### Films that contain lead compared by band gap and surface energy

For each of 13 films that contain lead the table gives band gap and surface energy from PBEsol calculations run in GPAW.

| crystal | crystal structure | film | band gap (eV) | surface energy (J/m²) |
|---|---|---|---|---|
| WPbO4(001) | I4_1/a | 6.0 Å | 2.60 | 0.345 |
| Si2Ge3Pb(010) | Imm2 | 18.4 Å | 0.00 | 1.052 |
| MgPb(100) | C2/m | 11.0 Å | 0.00 | 0.453 |
| Ge3Pb(11-20) | P3m1 | 10.5 Å | 0.00 | 0.632 |
| Pb2TeSe(010) | Pmc2_1 | 7.5 Å | 0.94 | 0.252 |
| Lu2Pd2Pb(100) | P4/mbm | 3.8 Å | 0.00 | 1.363 |
| Sn3PbO8(100) | Cmmm | 10.2 Å | 0.56 | 1.140 |
| ZnPbS2(010) | Cm | 3.7 Å | 2.54 | 0.100 |
| Pb6Te3Se2S(010) | C2/m | 19.9 Å | 0.34 | 0.403 |
| CdPbO2(010) | P2_1/m | 8.0 Å | 2.08 | 0.447 |
| PdPb4(110) | Ccce | 8.8 Å | 0.00 | 0.568 |
| SiGe2Pb(11-20) | R3m | 10.4 Å | 0.00 | 0.711 |
| PbS(001) | rock salt | 5.9 Å | 1.52 | 0.172 |

The highest surface energy belongs to Lu2Pd2Pb(100), at 1.363 J/m², and the lowest surface energy to ZnPbS2(010), at 0.100 J/m². A higher surface energy generally goes with a smaller band gap here, though not in every case. Not every pair fits. Although the surface energy of Sn3PbO8(100) is higher than that of MgPb(100) (1.140 J/m², 0.453 J/m²), its band gap, 0.56 eV, is larger than the 0.00 eV of MgPb(100).